# Antimony-doped crystals and their calculated distance to the site's neighbours and change in volume per atom

Using VASP with PBEsol, the distance to the site's neighbours and change in volume per atom were calculated for 13 antimony-doped crystals, and the results are collected below.

| crystal | crystal structure | defect | mean distance to neighbours (Å) | change in volume (%) |
|---|---|---|---|---|
| Hf2Sn2TeS7 | Cm | Sb-doped, cell of 24 atoms | 2.61 | 0.951 |
| PbSe | rock salt | Sb-doped, cell of 32 atoms | 2.94 | −0.846 |
| Li2HfPbSe4 | Pmm2 | Sb-doped, cell of 32 atoms | 2.72 | −1.904 |
| Si2GeN4 | I-42d | Sb-doped, cell of 28 atoms | 2.08 | 4.880 |
| YRu2Si2 | I4/mmm | Sb-doped, cell of 25 atoms | 2.55 | 2.471 |
| MgSiN2 | Pna2_1 | Sb-doped, cell of 32 atoms | 2.07 | 4.108 |
| TiTaO4 | Cmmm | Sb-doped, −1% biaxial strain in the (100) plane, cell of 24 atoms | 2.14 | 1.059 |
| Si3Ge2SnC2 | P3m1 | Sb-doped, cell of 32 atoms | 2.20 | 0.750 |
| Ge | P6_3/mmc | Sb-doped, cell of 36 atoms | 2.65 | 1.664 |
| MgHg2Te2S | P3m1 | Sb-doped, cell of 24 atoms | 2.56 | 3.207 |
| Si | I4_1/amd | Sb-doped, −0.8% biaxial strain in the (001) plane, cell of 32 atoms | 2.57 | 1.085 |
| ZnHg3Te4 | P-43m | Sb-doped, cell of 32 atoms | 2.68 | −0.401 |
| NaSnN | P6_3mc | Sb-doped, cell of 24 atoms | 2.15 | 0.995 |

- In general, the change in volume per atom is smaller where the distance to the site's neighbours is larger, although the trend is not strict.
- The tendency does not hold for Sb-doped Ge compared with Sb-doped Si3Ge2SnC2. Although the distance to the site's neighbours of Sb-doped Ge is larger, 2.65 Å as opposed to 2.20 Å, its change in volume per atom of 1.664 % is larger than the 0.750 % of Sb-doped Si3Ge2SnC2.
- Of the crystals listed, 3 contain nitrogen. Their mean distance to the site's neighbours is 2.10 Å, while that of the others is 2.56 Å.